For 13 crystals that contain manganese I calculated the net spin moment per atom, density of states near the Fermi level and degree of spin polarisation near the Fermi level with TPSS, using VASP. The results are in the table. Before these calculations I had relaxed all crystal structures with PBEsol.

\begin{tabular}{lrrr}
\hline
crystal & net moment per atom (μB) & DOS within 0.2 eV of the Fermi level (states/eV per atom) & degree of spin polarisation (\%) \\
\hline
MnNi3 (Cu3Au type) & 1.206 & 0.88 & 5.18 \\
MnAl5Co2NiPt (Pm) & 0.074 & 0.47 & 13.28 \\
MnHg2Pb2 (Fmmm) & 0.557 & 0.56 & 14.42 \\
MnCoNiPt (Pmm2) & 1.543 & 0.86 & 26.40 \\
MnCo3Ni3Pt (P-4m2) & 1.246 & 1.29 & 30.91 \\
MnAl5Co2AuPt (Pm) & 0.124 & 0.41 & 31.21 \\
MnCu3 (Cmmm) & 0.907 & 0.46 & 35.65 \\
Mn2Cu3 (C2/m) & 1.346 & 0.68 & 37.16 \\
MnHg2Sn2 (Fmmm) & 0.192 & 0.35 & 39.33 \\
MnFeNi3Pd3 (P-4m2) & 1.222 & 0.65 & 45.16 \\
MnIrSb (half-Heusler) & 1.020 & 0.49 & 45.84 \\
MnCrP8 (C2) & 0.132 & 0.25 & 55.65 \\
MnSi (P2\_13) & 0.493 & 0.53 & 63.73 \\
\hline
\end{tabular}

MnCo3Ni3Pt has the highest density of states near the Fermi level in the table, 1.29 states/eV per atom, and MnCrP8 has the lowest density of states near the Fermi level, 0.25 states/eV per atom. On the whole, the net spin moment per atom is larger where the density of states near the Fermi level is higher. I note MnAl5Co2NiPt against MnHg2Sn2 as an exception: the density of states near the Fermi level is 0.47 states/eV per atom vs. 0.35 states/eV per atom, so the density of states near the Fermi level of MnAl5Co2NiPt is higher, while its net spin moment per atom, 0.074 μB, is smaller than the 0.192 μB I get for MnHg2Sn2.